### Computed surface energy, work function and mean nearest-neighbour distance of selected films that contain copper

The following table summarises surface energy, work function and mean nearest-neighbour distance for 10 films that contain copper. The values were computed in VASP 6.6.1 at the PBEsol level.

\begin{tabular}{lrrrrr}
\hline
crystal & crystal structure & film & surface energy (J/m²) & work function (eV) & mean nearest-neighbour distance (Å) \\
\hline
Al2CoCu(100) & Pmn2\_1 & 8.2 Å & 1.6 & 4.663 & 2.414 \\
Ti2AlCu(001) & P2\_1/m & 22.5 Å & 2.5 & 4.279 & 2.617 \\
Cu5Pt(001) & P2/m & 18.7 Å & 1.8 & 4.975 & 2.516 \\
AlCu(10-10) & R-3m & 6.4 Å & 1.1 & 4.355 & 2.486 \\
MgCuSb(110) & half-Heusler & 6.5 Å & 0.9 & 4.311 & 2.602 \\
Al2Cu(100) & I4/mcm & 12.0 Å & 1.6 & 4.415 & 2.493 \\
Al7Cu(110) & Pmmm & 9.1 Å & 1.0 & 4.111 & 2.709 \\
TiCu2(001) & Cmcm & 8.7 Å & 1.8 & 4.620 & 2.539 \\
Cu2IN(100) & C2 & 9.4 Å & 0.3 & 5.497 & 1.983 \\
CoCu(10-10) & P-3m1 & 6.4 Å & 2.2 & 4.825 & 2.410 \\
\hline
\end{tabular}

Crystals with a larger work function tend to have a smaller mean nearest-neighbour distance, though not without exceptions. An exception is seen for Cu5Pt(001) and Al2CoCu(100): Cu5Pt(001) has the larger work function of the two (4.975 eV against 4.663 eV), yet its mean nearest-neighbour distance is larger (2.516 Å against 2.414 Å). Values of the mean nearest-neighbour distance range from 1.983 Å for Cu2IN(100) to 2.709 Å for Al7Cu(110).